Crystals that contain oxygen compared by mean nearest-neighbour distance and formation energy

For 14 crystals that contain oxygen we calculated the mean nearest-neighbour distance and formation energy with SevenNet-0, running SevenNet, and the results are summarised below. The mean atomic mass is not a calculated result but follows from the formula.

```
crystal,mean atomic mass (u),mean nearest-neighbour distance (Å),formation energy (eV/atom)
BaCaHf2O6 (P4/mmm),63.04,2.23,-3.36
Ca2TiTaO6 (P4/mmm),40.50,2.11,-3.00
AlCuSnO4 (Imma),39.03,1.98,-1.66
Ga3In5O12 (P1),48.76,2.04,-1.64
NaAlSi2O6 (C2/c),20.21,1.73,-2.78
Zn3SnO (Pm-3m),66.17,2.34,-0.14
CaHfO2F2 (R3m),48.09,2.16,-3.58
CdSnO2 (Pmn2_1),65.78,2.27,-1.04
SnO2 (C222_1),50.24,1.95,-1.31
BaZr2PbO6 (Pmm2),62.30,2.21,-2.86
Ba2HfTiO6 (P4/mmm),59.70,2.20,-3.27
SrZr2PbO6 (P4/mmm),57.33,2.27,-2.82
Y3Si5N9O (Pbcm),30.51,1.83,-1.59
ZnHgSn2O6 (R3),59.94,2.09,-1.31
```

The mean atomic mass generally follows the mean nearest-neighbour distance: where one is larger, the other is usually higher. Compare Ca2TiTaO6 and SnO2: 2.11 Å against 1.95 Å for the mean nearest-neighbour distance, but 40.50 u against 50.24 u for the mean atomic mass, so the mean atomic mass of Ca2TiTaO6 is lower despite its larger mean nearest-neighbour distance. At the top end, Zn3SnO reaches a mean nearest-neighbour distance of 2.34 Å, and at the bottom end NaAlSi2O6 has 1.73 Å.